**Comparing estimated Vickers hardness, density, bulk modulus and Poisson's ratio among crystals that contain aluminium**

The table below lists the calculated estimated Vickers hardness, density, bulk modulus and Poisson's ratio of 9 crystals that contain aluminium, obtained with PET-MAD-S 1.6 in UPET.

\begin{tabular}{lrrrr}
\hline
crystal & estimated Vickers hardness (GPa) & density (g/cm³) & bulk modulus (GPa) & Poisson's ratio \\
\hline
Al2In4Sb4PN (P-4m2) & 4 & 5.2 & 57.5 & 0.3056 \\
AlGaIn2SbAs3 (Pmm2) & 5 & 5.2 & 56.6 & 0.2748 \\
Al5In2Sb3AsP3 (Cm) & 5 & 4.1 & 60.3 & 0.2705 \\
Al4As3P (P-43m) & 6 & 3.4 & 70.2 & 0.2523 \\
Al3GaInP5 (R3m) & 7 & 3.3 & 76.2 & 0.2603 \\
Al2Ga2InP5 (Imm2) & 7 & 3.6 & 76.1 & 0.2573 \\
AlGa3In4N8 (P-4) & 12 & 6.3 & 164.1 & 0.2903 \\
AlB2P3 (I-4m2) & 14 & 2.7 & 126.6 & 0.1983 \\
GaAl3N4 (Pm) & 18 & 4.0 & 193.9 & 0.2391 \\
\hline
\end{tabular}

- Looking down the table, the crystals with a higher Poisson's ratio mostly show a higher density as well.
- Not every crystal follows this pattern. Compare Al3GaInP5 and GaAl3N4, whose Poisson's ratio values are 0.2603 and 0.2391, respectively. Although the Poisson's ratio of Al3GaInP5 is higher, its density (3.3 g/cm³) is lower than that of GaAl3N4 (4.0 g/cm³).
- Of all entries, AlGa3In4N8 shows the highest density, 6.3 g/cm³, and AlB2P3 the lowest, 2.7 g/cm³.
- Splitting the table helps here: the 6 crystals that contain phosphorus average 3.7 g/cm³ in density, the remaining ones 5.2 g/cm³.